**Table of minimum direct gap, ionisation energy and electron affinity for single layers that contain oxygen**

Calculated values of minimum direct gap, ionisation energy and electron affinity are tabulated for 13 single layers that contain oxygen. The method is PBEsol and the program VASP.

<table>
<tr><th>crystal</th><th>minimum direct gap (eV)</th><th>ionisation energy (eV)</th><th>electron affinity (eV)</th></tr>
<tr><td>InClO</td><td>2.96</td><td>7.65</td><td>4.9</td></tr>
<tr><td>SnPHO3</td><td>4.14</td><td>6.07</td><td>2.0</td></tr>
<tr><td>Na2SnH6O6</td><td>4.00</td><td>5.97</td><td>2.0</td></tr>
<tr><td>AlClO</td><td>6.14</td><td>7.84</td><td>1.9</td></tr>
<tr><td>Tl2O</td><td>0.76</td><td>4.86</td><td>4.1</td></tr>
<tr><td>ZnTeO4</td><td>2.41</td><td>8.12</td><td>6.1</td></tr>
<tr><td>ZnWO4</td><td>3.72</td><td>7.65</td><td>4.1</td></tr>
<tr><td>ZnAl2O4</td><td>1.67</td><td>4.69</td><td>3.0</td></tr>
<tr><td>As2BrClO2</td><td>2.80</td><td>7.01</td><td>4.2</td></tr>
<tr><td>Rb2O</td><td>0.79</td><td>1.53</td><td>1.1</td></tr>
<tr><td>Na2O</td><td>1.03</td><td>2.55</td><td>1.5</td></tr>
<tr><td>GaClO</td><td>1.32</td><td>8.01</td><td>6.7</td></tr>
<tr><td>CdBiClO2</td><td>3.21</td><td>6.84</td><td>3.6</td></tr>
</table>

- There is a general tendency for the electron affinity to increase with the ionisation energy.
- Compare AlClO with Tl2O: the ionisation energy is 7.84 eV and 4.86 eV respectively, so AlClO has the higher ionisation energy, yet its electron affinity is smaller (1.9 eV against 4.1 eV).
- The 5 crystals that contain chlorine have a mean ionisation energy of 7.47 eV. The others average 5.18 eV.